Below are densities for 13 crystals that contain ruthenium. These are calculated values, obtained with SevenNet-0 in SevenNet. Unlike the other columns, the mean atomic mass follows directly from the formula.

| crystal | density (g/cm³) | mean atomic mass (u) |
|---|---|---|
| Co7Rh3Ru2 (P321) | 10.385 | 76.95 |
| Cu2Ru (I4/mmm) | 9.949 | 76.05 |
| NbAlRu2 (P4/mmm) | 9.033 | 80.51 |
| Fe2NiRu (P4/mmm) | 9.020 | 67.86 |
| ZrRu2Pb3O9 (Cmmm) | 8.638 | 70.60 |
| SrRu2PbO6 (P4/mmm) | 7.745 | 59.30 |
| Ba2HfRuO6 (P4/mmm) | 7.607 | 65.02 |
| Ba3Ru2SnO9 (P-3m1) | 6.962 | 58.46 |
| Ba2ZrRuO6 (P4/mmm) | 6.454 | 56.29 |
| SrCaRu2O6 (I-42m) | 5.806 | 42.58 |
| CaRuO3 (I4/mcm) | 5.307 | 37.83 |
| Co2NiRu2Si10 (R3m) | 5.303 | 43.97 |
| Ca2TiRuO6 (Fm-3m) | 4.518 | 32.51 |

Co7Rh3Ru2 and Ca2TiRuO6 mark the two ends of the density range. The value is 10.385 g/cm³ for Co7Rh3Ru2 and 4.518 g/cm³ for Ca2TiRuO6. Where the density is higher, the mean atomic mass is mostly higher too. An exception: Co7Rh3Ru2 has a higher density than NbAlRu2 (10.385 g/cm³ against 9.033 g/cm³), yet its mean atomic mass of 76.95 u is lower than the 80.51 u of NbAlRu2. The volume per atom of NbAlRu2 is 14.8 Å³, against 12.3 Å³ for Co7Rh3Ru2. This explains why NbAlRu2 is less dense despite its heavier atoms. Density is mean atomic mass over volume per atom. Averaged over the 3 crystals that contain calcium, the density is 5.210 g/cm³. Over the remaining crystals it is 8.110 g/cm³.